For 11 tin interstitials, the maximum shift of a host atom and defect formation energy were calculated with PET-OMAD-S, using UPET, and the results are collected in the following table.

| crystal | crystal structure | defect | max. shift of a host atom (Å) | defect formation energy (eV) |
|---|---|---|---|---|
| TaSi3SnC3 | Pmm2 | Sn interstitial, cell of 33 atoms | 2.278 | -0.1 |
| Cu6SnO8 | Fm-3m | Sn interstitial, cell of 31 atoms | 0.066 | 0.8 |
| CdSnTe2 | R-3m | Sn interstitial, cell of 29 atoms | 2.692 | 1.5 |
| LaSn3 | Cu3Au type | Sn interstitial, cell of 33 atoms | 0.587 | 1.7 |
| Li3Ag3Sn2 | Pmm2 | Sn interstitial, −1% biaxial strain in the (001) plane, cell of 33 atoms | 2.636 | 1.7 |
| Sn4As3 | R-3m | Sn interstitial, cell of 29 atoms | 0.315 | 1.9 |
| Ge3Sn | P-4m2 | Sn interstitial, cell of 33 atoms | 1.723 | 2.5 |
| Si4Ge5Sn2C | Cm | Sn interstitial, cell of 25 atoms | 1.587 | 2.5 |
| Si2GeSn | P-4m2 | Sn interstitial, +2% biaxial strain in the (001) plane, cell of 33 atoms | 2.569 | 2.5 |
| Pd3Sn | Cu3Au type | Sn interstitial, cell of 33 atoms | 0.601 | 6.6 |
| Mg2GeSnO6 | R3 | Sn interstitial, cell of 41 atoms | 0.774 | 6.6 |

Sorting the crystals by defect formation energy gives no recognizable order in the maximum shift of a host atom.

Defect energies are given for neutral defects, with atoms exchanged with the pure elements.